Using UPET with PET-OMAD-S, elastic constant C44, longitudinal speed of sound and Debye temperature were calculated for 13 crystals of three elements. The table gives the results.

```
crystal      structure  C44 (GPa)  longitudinal speed of sound (km/s)  elastic Debye temperature (K)
Na2PdC2          P-3m1        9.8                               4.896                          329.1
SrCd2Ge2        I4/mmm       15.1                               3.334                          190.9
CaTl2Sn         P4/mmm       18.9                               2.644                          150.0
In2CS              R3m       20.2                               4.506                          288.3
CaInGe           P-62m       20.4                               3.723                          215.9
GaCuO2        P6_3/mmc       24.1                               6.130                          448.1
Be5CdTe6          P31m       25.6                               4.200                          272.9
InTlS2            R-3m       26.2                               3.541                          220.2
TiNiSb    half-Heusler       43.6                               4.990                          319.4
BAsO4              I-4       52.3                               5.628                          508.6
Al2InN3           P3m1       69.2                               7.620                          600.2
LiTa2Mo        Heusler       70.9                               4.443                          284.6
TiAlRu2        Heusler       94.0                               6.267                          470.3
```

The Debye temperature mostly follows the longitudinal speed of sound: the higher the one, the higher the other, with some exceptions. Compare CaInGe with InTlS2. The longitudinal speed of sound of CaInGe is 3.723 km/s, that of InTlS2 3.541 km/s, and yet the Debye temperature of CaInGe (215.9 K) is lower than that of InTlS2 (220.2 K). Between CaTl2Sn (2.644 km/s) and Al2InN3 (7.620 km/s) lies the whole spread of longitudinal speed of sound in this table.